The effective hole mass and band gap of 8 crystals of three elements are shown below. They were computed with VASP 6.6.1 at the LAK level. All structures were first relaxed with r2SCAN. The values were then calculated on these structures. The column for mean atomic mass is taken from the formula of each crystal. It is not a calculated result.

```
crystal    structure  hole mass (mₑ)  band gap (eV)  mean atomic mass (u)
GaInAs2       Pmn2_1             0.1            0.8                 83.60
AlBAs2    I2_12_12_1             0.4            1.6                 46.91
Zn4HgTe5         I-4             0.2            1.4                110.01
BaGe2O5          P-1             2.7            3.2                 45.32
MnSe2O6       P2_1/c             2.7            2.0                 34.32
TiSiO4         I-4m2             3.6            2.6                 23.32
Sc4AlN5         Immm             0.4            0.9                 27.68
Si5Ge6Sn          Cm             0.2            0.8                 57.91
```

Crystals with a larger effective hole mass mostly have a larger band gap as well. TiSiO4 goes against this tendency when set beside BaGe2O5. Its effective hole mass is larger (3.6 mₑ against 2.7 mₑ). Its band gap is smaller (2.6 eV against 3.2 eV). The table holds 3 crystals that contain oxygen. The mean band gap is 2.6 eV for these and 1.1 eV for the rest.